A computational survey of Poisson's ratio, longitudinal speed of sound and Debye temperature in crystals of two elements

We report the Poisson's ratio, longitudinal speed of sound and Debye temperature of 8 crystals of two elements, calculated at the PET-MAD-S 1.6+D3(BJ) level with UPET. The mean atomic mass requires no calculation, as it is fixed by the chemical formula.

```
crystal,structure,Poisson's ratio,mean atomic mass (u),longitudinal speed of sound (km/s),elastic Debye temperature (K)
RuP2,Pnnm,0.1625,54.3,7.14,610.9
SiC,zinc blende,0.1723,20.0,11.63,1104.5
FeP2,Pnnm,0.1827,39.3,8.28,733.1
RuAs2,Pnnm,0.1835,83.6,6.05,483.8
RuSb2,Pnnm,0.2138,114.9,5.10,365.9
HfO2,Pa-3,0.3128,70.2,6.26,484.3
CdTe,P6_222,0.3337,120.0,3.23,172.2
HgTe,zinc blende,0.4021,164.1,2.58,107.8
```

Of the crystals considered, SiC has the highest Debye temperature, at 1104.5 K, whereas HgTe has the lowest, at 107.8 K. The ranking by Debye temperature coincides fully with the ranking by longitudinal speed of sound. The series RuP2 610.9 K, RuAs2 483.8 K, RuSb2 365.9 K differs only in one element, taken from successive rows of the same group, and shows a steady decrease in the Debye temperature.